This table holds calculated maximum atomic spin moment, formation energy, volume per atom and band gap on the k-point mesh for 7 crystals of space group P4/mmm. The method was PBE+U, and the program VASP 6.6.1. Zero stands for any gap under 0.1 eV.

```
crystal,max. spin moment of an atom (μB),formation energy (eV/atom),volume per atom (Å³),gap on the k-point mesh (eV)
KLaV2O7,0.00,-2.757,13.6,0.69
RbLaV2O7,0.00,-2.758,13.9,0.69
CsLaV2O7,0.00,-2.754,14.3,0.68
Sr2YNi3O8,1.57,-2.134,12.1,0.00
CsTa3Co2O10,2.74,-2.509,14.9,0.42
KNb3Co2O10,2.74,-2.270,14.7,0.00
Cs2MgCoF6,2.78,-3.006,15.5,3.02
```

A mean band gap on the k-point mesh of 1.37 eV is found for the 3 crystals that contain caesium, and one of 0.34 eV for the others. A higher formation energy mostly goes together with a smaller band gap on the k-point mesh in this table.